Crystals of space group P3m1, calculated elastic constant C44, elastic constant C33, formation energy and Poisson's ratio

For 9 crystals of space group P3m1, the elastic constant C44, elastic constant C33, formation energy and Poisson's ratio were computed at the LDA level in SIESTA 5.4.2 and are listed here. Calculations of this kind do not show whether all of these crystals can be made, and some of them exist only on paper.

| crystal | C44 (GPa) | C33 (GPa) | formation energy (eV/atom) | Poisson's ratio |
|---|---|---|---|---|
| Al2GaSb2As | 29.80 | 121 | -0.218 | 0.263 |
| MgZnAsI | 3.96 | 35 | -0.480 | 0.417 |
| Ga2CS | 37.32 | 179 | -0.106 | 0.247 |
| ZnCdHgSe3 | 10.48 | 99 | -0.390 | 0.404 |
| MgZnSe2 | 14.63 | 100 | -0.902 | 0.362 |
| Cd3TeS2 | 11.97 | 102 | -0.535 | 0.395 |
| Ga2InAs2P | 34.85 | 145 | -0.262 | 0.267 |
| GeSnSe2S2 | 15.09 | 45 | -0.374 | 0.299 |
| HfSnSe3S | 15.14 | 55 | -0.923 | 0.251 |

The elastic constant C44 and the Poisson's ratio mostly moved in opposite directions: where the elastic constant C44 was higher, the Poisson's ratio was usually lower. Comparing Ga2InAs2P with HfSnSe3S gave an exception. Ga2InAs2P had a higher elastic constant C44, 34.85 GPa against 15.14 GPa, and still a Poisson's ratio that was higher, 0.267 against 0.251. The Poisson's ratio was highest for MgZnAsI (0.417) and lowest for Ga2CS (0.247).